This table gives the mean nearest-neighbour distance and density of 8 crystals that contain manganese as calculated with CHGNet 0.3.0 in the chgnet package. The mean atomic mass is given for reference and is obtained from the formula alone.

```
crystal          structure  mean atomic mass (u)  mean nearest-neighbour distance (Å)  density (g/cm³)
Mn2AlO4           I4_1/amd                 28.69                                1.891              4.3
MgMnO3    cubic perovskite                 25.45                                2.021              4.1
Ti2MnO4             spinel                 30.67                                2.054              4.4
CaMnF4              I4/mcm                 28.50                                2.139              3.5
Mn3Ir             P6_3/mmc                 89.26                                2.456             12.5
MnCo               WC type                 56.94                                2.462              8.9
MnFeCoNi              P4mm                 57.10                                2.468              8.0
YMn6Sn6             P6/mmm                 86.98                                2.773              8.1
```

The largest mean nearest-neighbour distance in this set belongs to YMn6Sn6 (2.773 Å) and the smallest to Mn2AlO4 (1.891 Å). In most pairs of crystals, the one with the larger mean nearest-neighbour distance also has the higher mean atomic mass. The tendency does not hold for MnFeCoNi compared with Mn3Ir. With 2.468 Å its mean nearest-neighbour distance is larger than the 2.456 Å of Mn3Ir, while its mean atomic mass of 57.10 u is lower than 89.26 u. Mn3Ir and MnCo have nearly the same mean nearest-neighbour distance, 2.456 Å and 2.462 Å, but clearly different mean atomic mass: 89.26 u against 56.94 u.